This brief covers 10 crystals of two elements. Their cohesive energies, as listed in the table, were calculated with r2SCAN in VASP 6.6.1. The geometries were not optimised in these runs but taken from relaxations performed with r2SCAN+rVV10. The values of mean atomic mass derive from the composition, not from the calculations.

| crystal | mean atomic mass (u) | cohesive energy (eV/atom) |
|---|---|---|
| PbS (Cmcm) | 120 | 3.5 |
| PbS (P4/nmm) | 120 | 3.4 |
| PbO (P4/nmm) | 112 | 4.0 |
| SrO (P4/nmm) | 52 | 5.0 |
| ZnS (Cmcm) | 49 | 2.8 |
| CS2 (rutile) | 25 | 4.2 |
| BP (P6_3/mmc) | 21 | 4.9 |
| CO2 (Pbcn) | 15 | 5.8 |
| CO2 (Cmce) | 15 | 5.8 |
| CO2 (P4_2/mnm) | 15 | 5.8 |

A mean cohesive energy of 3.5 eV/atom is found for the 4 entries that contain sulfur, as against 5.2 eV/atom for the others. Mean atomic mass and cohesive energy broadly run against each other in this set, with a higher mean atomic mass usually matched by a lower cohesive energy. The tendency does not hold for PbS (Cmcm) compared with ZnS. Although the mean atomic mass of PbS (Cmcm) is higher, 120 u as opposed to 49 u, its cohesive energy of 3.5 eV/atom is higher than the 2.8 eV/atom of ZnS.